The density and mean nearest-neighbour distance given below for 8 crystals that contain tungsten come from calculations with r2SCAN in VASP 6.6.1. Unlike the other columns, the mean atomic mass comes straight from the chemical formula and was not calculated.

```
crystal        structure  density (g/cm³)  mean nearest-neighbour distance (Å)  mean atomic mass (u)
WSi2C3              P3m1              6.8                               1.9102                    46
W3MoO12             Pmm2              6.2                               1.8200                    52
VW2Si3                Cm              9.9                               2.4798                    84
Ta3Cr3W2N4          P4mm             13.8                               2.1157                    94
TaW2N3              Amm2             15.7                               2.2009                    98
RuWSi       half-Heusler             10.8                               2.5032                   104
Ta3WSi2Ge2            Pm             12.0                               2.5909                   116
RhIrW2              Pmma             18.6                               2.7147                   166
```

RhIrW2 stands out with the largest mean nearest-neighbour distance, 2.7147 Å, whereas the smallest value, 1.8200 Å, is found for W3MoO12. On the whole, crystals with a higher mean atomic mass also tend to have a larger mean nearest-neighbour distance, although the trend is not without exceptions. A counterexample is W3MoO12, whose mean atomic mass (52 u) is higher than that of WSi2C3 (46 u) but whose mean nearest-neighbour distance (1.8200 Å) is smaller than the value for WSi2C3 (1.9102 Å).